Values of volume per atom, density of states near the Fermi level and formation energy calculated for crystals of space group R3m that contain tin

Listed below are the volume per atom, density of states near the Fermi level and formation energy of 7 crystals of space group R3m that contain tin, as calculated with LDA using VASP 6.6.1.

| crystal | volume per atom (Å³) | DOS within 0.2 eV of the Fermi level (states/eV per atom) | formation energy (eV/atom) |
|---|---|---|---|
| GeSn9 | 32.701 | 0.1 | 0.0201 |
| GeSn5C4 | 17.588 | 0.3 | 0.7921 |
| ScNbCo2Sn2 | 17.407 | 1.1 | -0.4317 |
| Co3Ag3Sn2 | 16.008 | 0.9 | 0.2397 |
| CdSnN2 | 15.332 | 0.2 | 0.1340 |
| Al4SnC2 | 15.021 | 0.2 | 0.0807 |
| Co3Cu3Sn2 | 13.890 | 0.9 | 0.1743 |

Of the crystals listed, GeSn5C4 has the highest formation energy (0.7921 eV/atom) and ScNbCo2Sn2 the lowest formation energy (-0.4317 eV/atom). No clear relation between the formation energy and the volume per atom is apparent in this table.